The table lists maximum atomic spin moment and maximum gap near the Fermi level for 7 point defects in crystals that contain antimony, calculated at the HSE06 level with VASP. All crystal structures are those relaxed with r2SCAN before the present runs.

```json
[
  {"crystal": "InGeSbTe4", "crystal structure": "–", "defect": "Ni-doped, sheet, cell of 28 atoms", "max. spin moment of an atom (μB)": 1.13, "max. gap near the Fermi level (eV)": 0.4},
  {"crystal": "BSbO4", "crystal structure": "I-4", "defect": "B vacancy, cell of 23 atoms", "max. spin moment of an atom (μB)": 0.61, "max. gap near the Fermi level (eV)": 1.0},
  {"crystal": "Ba2BiSbCl2O4", "crystal structure": "Amm2", "defect": "Bi-on-Ba antisite (site 2 of 2), cell of 30 atoms", "max. spin moment of an atom (μB)": 0.43, "max. gap near the Fermi level (eV)": 2.6},
  {"crystal": "Sb4Te3Se3", "crystal structure": "–", "defect": "Si-doped, sheet, cell of 20 atoms", "max. spin moment of an atom (μB)": 0.16, "max. gap near the Fermi level (eV)": 0.2},
  {"crystal": "Al5SbAs2P2", "crystal structure": "Imm2", "defect": "Ge-doped, cell of 30 atoms", "max. spin moment of an atom (μB)": 0.14, "max. gap near the Fermi level (eV)": 1.2},
  {"crystal": "InAlSb2", "crystal structure": "R3m", "defect": "Al vacancy, cell of 27 atoms", "max. spin moment of an atom (μB)": 0.06, "max. gap near the Fermi level (eV)": 0.7},
  {"crystal": "Al2SbAs", "crystal structure": "P3m1", "defect": "As-on-Al antisite (site 6 of 6), cell of 48 atoms", "max. spin moment of an atom (μB)": 0.00, "max. gap near the Fermi level (eV)": 0.4}
]
```

Sorting by maximum gap near the Fermi level does not bring the maximum atomic spin moments into any clear order. The maximum gaps near the Fermi level span 0.2 eV (Si-doped Sb4Te3Se3) to 2.6 eV (the Bi-on-Ba antisite in Ba2BiSbCl2O4).